Table of point defects in crystals that contain nickel with density of states near the Fermi level, defect formation energy and outward shift of the neighbours

I computed density of states near the Fermi level, defect formation energy and outward shift of the neighbours for 14 point defects in crystals that contain nickel with PBE, using the unnamed code. The results are in the table.

```
crystal     crystal structure                                                                  defect  DOS within 0.4 eV of the Fermi level (states/eV per atom)  defect formation energy (eV)  mean outward shift of neighbours (Å)
FeNi6Os                  C2/m                                     Fe-on-Os antisite, cell of 32 atoms                                                       1.22                          -0.7                                  0.00
FeCoNi                   P3m1                                            Fe vacancy, cell of 26 atoms                                                       1.19                           1.5                                 -0.03
TiNi                   P2_1/m   Ti vacancy, −1.5% biaxial strain in the (010) plane, cell of 23 atoms                                                       0.99                           2.8                                 -0.04
Ni3W2Si              P6_3/mmc                                             W vacancy, cell of 35 atoms                                                       0.94                           2.8                                 -0.01
YNi2Ge2                I4/mmm                                             Y vacancy, cell of 24 atoms                                                       0.70                           4.1                                  0.00
ZrNiRuSi2               I-4m2                                            Si vacancy, cell of 24 atoms                                                       0.61                           2.9                                 -0.20
AlNi                     R-3m  Al vacancy, +1.6% biaxial strain in the (0001) plane, cell of 31 atoms                                                       0.56                           2.0                                 -0.03
FeNiB2                 Pmn2_1                B vacancy (next to 2 B, 3 Fe and 4 Ni), cell of 31 atoms                                                       0.53                           0.9                                 -0.01
Ti2CoNiSi8               Cmmm       Ni-on-Si antisite (next to 2 Co, 4 Si and 2 Ti), cell of 24 atoms                                                       0.48                           0.8                                 -0.01
NiCu5Sn2                 Pmm2                              Cu vacancy (site 2 of 3), cell of 31 atoms                                                       0.39                           0.5                                 -0.02
Ni3PdSi4               P2_1/m                              Ni vacancy (site 1 of 3), cell of 31 atoms                                                       0.31                           1.8                                 -0.05
Co3NiSi8               I4/mmm                       Si-on-Co antisite (site 2 of 2), cell of 24 atoms                                                       0.27                           3.0                                  0.13
Co2NiSi6               I4/mmm                                     Si-on-Co antisite, cell of 45 atoms                                                       0.23                           2.9                                  0.14
Al3NiCu2                 P2/m                                            Ni vacancy, cell of 23 atoms                                                       0.22                           1.3                                 -0.04
```

The defect formation energy does not track the density of states near the Fermi level here, as far as I can see. The 3 crystals that contain iron have a mean density of states near the Fermi level of 0.98 states/eV per atom. The others average 0.52 states/eV per atom. Of all entries, the Fe-on-Os antisite in FeNi6Os has the highest density of states near the Fermi level (1.22 states/eV per atom) and the Ni vacancy in Al3NiCu2 the lowest (0.22 states/eV per atom).

The defects are neutral, and their energies are for atoms exchanged with the pure elements.